## Films that contain zirconium: mean nearest-neighbour distance, ionisation energy and band gap

The table gives calculated values of the mean nearest-neighbour distance, ionisation energy and band gap for 10 films that contain zirconium. The calculations were done in VASP with PBEsol.

| crystal | crystal structure | film | mean nearest-neighbour distance (Å) | ionisation energy (eV) | band gap (eV) |
|---|---|---|---|---|---|
| ZrSiO4(110) | I4_1/amd | 9.4 Å | 1.721 | 7.843 | 4.28 |
| Zr3Si3S4O8(001) | – | 8 Å, S at the surface | 1.840 | 5.954 | 1.21 |
| Zr3Ge2O10(001) | – | 8 Å, Ge at the surface | 1.896 | 7.031 | 2.58 |
| ZrTiO4(100) | I-4m2 | 3.9 Å | 1.898 | 7.205 | 3.60 |
| ZrSiC2(11-20) | R3m | 9.9 Å | 1.933 | 3.659 | 0.78 |
| Zr3Ti2O10(100) | – | 9 Å, Ti at the surface | 1.970 | 5.967 | 1.67 |
| ZrHfO4(001) | – | 8 Å, O at the surface | 2.009 | 6.371 | 3.37 |
| ZrO2(100) | – | 9 Å, Zr at the surface | 2.056 | 5.156 | 3.02 |
| SrZrO3(100) | Pnma | 5.8 Å | 2.079 | 5.092 | 3.37 |
| CaZrNi2Sb2(11-20) | R3m | 4.3 Å | 2.485 | 3.550 | 0.39 |

Crystals with a higher ionisation energy mostly have a larger band gap as well, although this is a tendency and not a strict rule. Zr3Ti2O10(100) and SrZrO3(100) go against this tendency. Zr3Ti2O10(100) has the higher ionisation energy of the two (5.967 eV against 5.092 eV), but its band gap (1.67 eV) is smaller than that of SrZrO3(100) (3.37 eV). The largest band gap is found for ZrSiO4(110) and the smallest for CaZrNi2Sb2(11-20), with values of 4.28 eV and 0.39 eV.